For 11 point defects in crystals that contain phosphorus, distance to the site's neighbours and change in volume per atom were calculated with PBE using Quantum ESPRESSO 7.5. The results are given below.

```
crystal     crystal structure                                                             defect  mean distance to neighbours (Å)  change in volume (%)
GaIn3As2P2              P-4m2                                         Si-doped, cell of 32 atoms                            2.446                   0.2
LiHgP                     R3m  In-doped, +3% biaxial strain in the (111) plane, cell of 24 atoms                            2.667                   0.5
NbP                    I4_1md  Se-doped, −2% biaxial strain in the (001) plane, cell of 36 atoms                            2.571                   0.2
Al2Ga2P3N                  Pm                                                            16.7% S                            2.423                   0.3
Ga4P3N                     Cm                                                            16.7% C                            2.029                  -6.6
Ca2P                     R-3m                    14.3% O, −1% biaxial strain in the (0001) plane                            2.561                  -3.2
Ag2PdP2O7                C2/c                                          F-doped, cell of 24 atoms                            1.850                   3.8
Al2GaP3                  P3m1                                                           16.7% Si                            2.490                   1.6
Nb3AsP2                    C2                                                           12.5% Si                            2.606                   0.5
LiCu2P2                I4/mmm                                                              10% S                            2.413                   1.2
GaBP2                   P-4m2                                                           12.5% Cd                            2.441                   1.0
```

The largest change in volume per atom in the table belongs to F-doped Ag2PdP2O7 (3.8 %), the smallest to Ga4P3N with 16.7% C (-6.6 %). In this set of crystals, change in volume per atom shows no clear dependence on distance to the site's neighbours.